The table lists the bulk modulus, density and mean nearest-neighbour distance of 10 crystals of space group P-4m2, calculated with AM05 in SIESTA.

```
crystal	bulk modulus (GPa)	density (g/cm³)	mean nearest-neighbour distance (Å)
Si3C	127	2.7	2.06
Be2TeS	77	4.1	2.21
In2PN	85	5.6	2.31
Si3Ge	84	3.1	2.38
Mg2SeS	52	2.7	2.51
GaInAs2	58	5.3	2.53
Cd2SeS	61	5.3	2.56
In2SbP	49	5.2	2.66
GaInSb2	44	5.5	2.73
Rb3K3Cu2O2	20	2.8	2.90
```

In general, where the mean nearest-neighbour distance is larger, the bulk modulus is lower. Compare Cd2SeS and Mg2SeS. The mean nearest-neighbour distance of Cd2SeS is larger, 2.56 Å against 2.51 Å, yet its bulk modulus of 61 GPa is higher than the 52 GPa of Mg2SeS.